## Fermi velocities of crystals that contain silver

This table contains calculated values of Fermi velocities for 9 crystals that contain silver. The calculations used LDA and were carried out in SIESTA. Structures used in these calculations had been relaxed with PBEsol. Unlike the other quantities, the mean atomic mass requires no calculation of the crystal. It is fixed by the formula.

| crystal | structure | mean Fermi velocity (×10⁵ m/s) | mean atomic mass (u) |
|---|---|---|---|
| AgMo | WC type | 6.0 | 101.9 |
| Ti3Ag | Cu3Au type | 1.6 | 62.9 |
| TiAlCoAg | Pmmm | 3.1 | 60.4 |
| NiAg | R-3m | 3.0 | 83.3 |
| CoAg | WC type | 2.7 | 83.4 |
| InAgSn | P3m1 | 10.2 | 113.8 |
| Ag3Rh | P-6m2 | 4.6 | 106.6 |
| CaAg | Cmcm | 5.5 | 74.0 |
| Ag3Au | Cu3Au type | 11.1 | 130.1 |

Crystals with a higher Fermi velocity mostly have a higher mean atomic mass as well. Compare TiAlCoAg (Fermi velocity 3.1 ×10⁵ m/s, mean atomic mass 60.4 u) with CoAg (Fermi velocity 2.7 ×10⁵ m/s, mean atomic mass 83.4 u). Here the crystal with the higher Fermi velocity has the lower mean atomic mass.